Films with (110) faces: density of states near the Fermi level and work function

For 11 films with (110) faces we calculated the density of states near the Fermi level and work function with PW91 in SIESTA, and the table collects those values. We took the structures as relaxed with PBEsol and then ran the calculations on them.

```
crystal        crystal structure                    film  DOS within 0.2 eV of the Fermi level (states/eV per atom)  work function (eV)
ZrHfNbN3(110)               I4mm                   4.5 Å                                                       0.48               2.286
ZrTiCo2(110)                   –  8 Å, Zr at the surface                                                       0.76               3.110
HfTiSi2(110)              Pmc2_1                   9.0 Å                                                       0.72               3.115
Ta2NbC3(110)              I4/mmm                   8.9 Å                                                       0.35               3.430
TiCo(110)                      –  8 Å, Ti at the surface                                                       0.85               3.743
MnRh(110)              CsCl type                  16.9 Å                                                       0.89               4.255
FeNi(110)                 P4/mmm                  10.5 Å                                                       0.84               4.416
Fe2CoRh(110)              P4/mmm                   6.1 Å                                                       0.68               4.590
TiGaCo2(110)                   –  8 Å, Ga at the surface                                                       0.81               4.630
Al2CoRu(110)              P4/mmm                   8.2 Å                                                       0.92               4.631
CoNiPt2(110)                Pmmm                   6.4 Å                                                       1.28               5.245
```

- Among these crystals, CoNiPt2(110) has the highest density of states near the Fermi level, 1.28 states/eV per atom, while Ta2NbC3(110) has the lowest, 0.35 states/eV per atom.
- So work function and density of states near the Fermi level tend to rise together, and a larger work function generally means a higher density of states near the Fermi level.
- Not every crystal fits, though. Fe2CoRh(110) has a work function of 4.590 eV against 3.743 eV for TiCo(110), but its density of states near the Fermi level, at 0.68 states/eV per atom, is lower than the 0.85 states/eV per atom of TiCo(110).
- Averaged over the 6 crystals that contain cobalt, the density of states near the Fermi level is 0.88 states/eV per atom, while the others come to 0.66 states/eV per atom.